The Debye temperature, mean nearest-neighbour distance and elastic constant C13 of crystals that contain mercury

We calculated the Debye temperature, mean nearest-neighbour distance and elastic constant C13 of 6 crystals that contain mercury with r2SCAN+D3(BJ), using GPAW 26.7.0, and collect the results here.

```
crystal     structure  elastic Debye temperature (K)  mean nearest-neighbour distance (Å)  C13 (GPa)
ZnHgSe2        P6_3mc                            190                                 2.49         42
ZnHg2Te2S        P3m1                            143                                 2.63         36
HgCdTe2          P3m1                            145                                 2.82         28
ZnHgS2         P6_3mc                            226                                 2.37         51
Mg3HgSe2S2       P3m1                            232                                 2.50         39
Zn3HgSe2S2       P3m1                            251                                 2.40         45
```

If you sort the table by rising mean nearest-neighbour distance, the elastic constant C13 falls at every step. In this table, ZnHgS2 has the highest elastic constant C13, at 51 GPa, and HgCdTe2 the lowest, at 28 GPa.

Calculations of this kind do not show whether all of these crystals can be made. Some of them exist only on paper.